# Crystals that contain germanium: maximum atomic orbital moment and density of states near the Fermi level

For 9 crystals that contain germanium, I computed the maximum atomic orbital moment and density of states near the Fermi level with VASP at the PBEsol+SOC level, and the results are collected in the following table. The crystal structures were relaxed beforehand with a different method, PBEsol. The mean atomic mass follows directly from the formula and does not depend on the calculations.

\begin{tabular}{lrrr}
\hline
crystal & max. orbital moment of an atom (μB) & DOS within 0.2 eV of the Fermi level (states/eV per atom) & mean atomic mass (u) \\
\hline
Mn3Ge (Pm-3n) & 0.011 & 1.5 & 59 \\
GaFe6Ge2 (P-62m) & 0.065 & 0.9 & 61 \\
AlFe6Ge2 (P-62m) & 0.065 & 0.9 & 56 \\
TiCoGe (P-62m) & 0.005 & 0.8 & 60 \\
MnCoGe (P6\_3/mmc) & 0.021 & 0.8 & 62 \\
CaCoNiGe2 (I-4m2) & 0.043 & 0.7 & 61 \\
CrCo2Ge (Heusler) & 0.025 & 0.6 & 61 \\
Mn3Ge2Pb (P6/mmm) & 0.020 & 0.5 & 86 \\
MnCoRhGe (F-43m) & 0.037 & 0.3 & 72 \\
\hline
\end{tabular}

Across this set, the mean atomic mass gives no reliable indication of the maximum atomic orbital moment. The mean atomic mass does not separate GaFe6Ge2 and TiCoGe (61 u against 60 u), but the maximum atomic orbital moment does, at 0.065 μB and 0.005 μB.